What we had here were 17 crystals that contain hafnium, and for each of them we calculated the mean nearest-neighbour distance and density with PBE, using Quantum ESPRESSO.

```
crystal,structure,mean nearest-neighbour distance (Å),density (g/cm³)
HfTi2C3,I4/mmm,2.154,7.76
Hf2Ti3C2N3,R3m,2.189,8.72
HfTi3Si8,C222,2.557,5.14
Zr4HfCN4,R3m,2.285,8.29
HfS,WC type,2.613,10.13
ScHfN2,P4/mmm,2.257,9.05
HfPbO4,P-4m2,2.105,9.94
Hf2Ti3C2N3,I4/mmm,2.130,8.64
HfTi6C7,R-3m,2.185,6.20
Hf2GeSnO8,Immm,1.997,7.78
Hf3NbO8,P-4m2,2.055,9.38
ZrHf3O8,I-42d,2.076,7.26
Sr2HfO4,Pbam,2.225,6.54
HfWN2,P-3m1,2.228,14.70
ZrHfTi2Pb4O12,Imm2,2.038,8.12
ScZr2HfCu4Si8,I4mm,2.548,5.92
HfTi5C3N3,Pm,2.141,6.67
```

For density, the range ran from 5.14 g/cm³ for HfTi3Si8 up to 14.70 g/cm³ for HfWN2. Here mean nearest-neighbour distance did not follow density in either direction in any clear way.